The following values are calculated, not measured: band gap, mean nearest-neighbour distance and formation energy for 15 crystals that contain iodine, obtained with PBEsol in GPAW 26.7.0.

\begin{tabular}{lrrrr}
\hline
crystal & structure & band gap (eV) & mean nearest-neighbour distance (Å) & formation energy (eV/atom) \\
\hline
CsI & CsCl type & 3.84 & 3.91 & -1.72 \\
RbI & CsCl type & 3.43 & 3.77 & -1.64 \\
Cs2RbI3 & I4/mmm & 3.84 & 3.72 & -1.69 \\
CsRbBa2I6 & Pmn2\_1 & 3.57 & 3.47 & -1.90 \\
InI & Cmcm & 0.81 & 3.20 & -0.59 \\
KSnI2Br & P4/mmm & 0.00 & 3.20 & -1.10 \\
Rb2CdPbI6 & P4/mmm & 0.17 & 3.20 & -1.08 \\
Cs2NaInI6 & P4/mmm & 0.00 & 3.13 & -1.23 \\
CsI3 & Pnma & 1.79 & 3.13 & -1.08 \\
CsTiI3 & cubic perovskite & 0.00 & 3.09 & -1.14 \\
Cd2AsI & P3m1 & 0.00 & 2.76 & -0.25 \\
CsAuICl2 & Fmmm & 0.00 & 2.73 & -1.04 \\
Cu2HgI4 & P-42m & 0.37 & 2.63 & -0.40 \\
Cu2AuI3 & P3m1 & 0.49 & 2.61 & -0.18 \\
In3IO4 & P4/mmm & 0.00 & 2.31 & -1.20 \\
\hline
\end{tabular}

- The formation energy ranges from -1.90 eV/atom for CsRbBa2I6 to -0.18 eV/atom for Cu2AuI3.
- There is a general tendency for the mean nearest-neighbour distance to be smaller in crystals whose formation energy is higher, with some departures.
- One departure from the trend: InI has a higher formation energy than In3IO4 (-0.59 eV/atom versus -1.20 eV/atom), while its mean nearest-neighbour distance is larger (3.20 Å versus 2.31 Å).
- A mean formation energy of -1.58 eV/atom is found for the 4 crystals that contain rubidium, compared with -0.90 eV/atom for the remainder.